# The shear modulus, elastic constant C11 and minimum direct gap of crystals of three elements

In the following table, 10 crystals of three elements are compared by their shear modulus, elastic constant C11 and minimum direct gap, each value calculated with PBEsol in Quantum ESPRESSO.

```
crystal	structure	shear modulus (GPa)	C11 (GPa)	minimum direct gap (eV)
ZnSO4	F-43m	8	83.8	4.508
MgSc2O4	R3m	60	258.4	3.344
ZnBeS2	I-42d	48	133.0	2.974
MoPbO4	I4_1/a	27	114.1	2.691
Zn3CdS4	P-43m	28	98.2	1.715
Al2InN3	I-4m2	88	329.8	1.704
LiNbS2	P6_3/mmc	63	204.5	1.621
TiSi2C3	P6_3mc	85	385.9	1.097
Sc3AlN4	Pm-3m	170	419.5	0.291
Sc3AlN4	I4/mmm	166	408.0	0.269
```

Where the elastic constant C11 is higher, the shear modulus is mostly higher too. MgSc2O4 and LiNbS2 run against this tendency: the elastic constant C11 of MgSc2O4 is higher (258.4 GPa against 204.5 GPa), yet its shear modulus is lower (60 GPa against 63 GPa).

Averaged over the 3 crystals that contain aluminium, the shear modulus is 141 GPa. For the remaining crystals the mean is 46 GPa. Among these crystals, the highest shear modulus belongs to Sc3AlN4 (Pm-3m) (170 GPa) and the lowest shear modulus to ZnSO4 (8 GPa).